**Calculated mean nearest-neighbour distance and minimum direct gap of films with (101) faces that contain oxygen**

Calculations with r2SCAN, performed in the unnamed plane-wave code, provide the mean nearest-neighbour distance and minimum direct gap of the 11 films with (101) faces that contain oxygen gathered in the following table.

| crystal | crystal structure | film | mean nearest-neighbour distance (Å) | minimum direct gap (eV) |
|---|---|---|---|---|
| Bi2TeO2(101) | I4/mmm | 11.4 Å | 2.3887 | 1.10 |
| ZrO2(101) | P4_2/nmc | 5.9 Å | 2.0821 | 4.45 |
| HfO2(101) | P4_2/nmc | 11.7 Å | 2.0587 | 4.93 |
| Sr3Al2O6(101) | I4/mmm | 3.7 Å | 1.9898 | 3.47 |
| LaNbO4(101) | I4_1/a | 4.9 Å | 1.9184 | 4.90 |
| CaMoO4(101) | I4_1/a | 14.2 Å | 1.8702 | 3.95 |
| GeO2(101) | rutile | 12.1 Å | 1.8193 | 2.49 |
| YVO4(101) | I4_1/a | 9.1 Å | 1.7977 | 3.48 |
| ScVO4(101) | I4_1/a | 13.2 Å | 1.7805 | 2.93 |
| BiVO4(101) | I4_1/a | 4.7 Å | 1.7726 | 3.49 |
| BeO(101) | P4_2/mnm | 11.6 Å | 1.5719 | 6.27 |

The mean nearest-neighbour distance does not follow the minimum direct gap in any recognizable way across these crystals. At one end of the range stands BeO(101), with a minimum direct gap of 6.27 eV, and at the other Bi2TeO2(101), with 1.10 eV.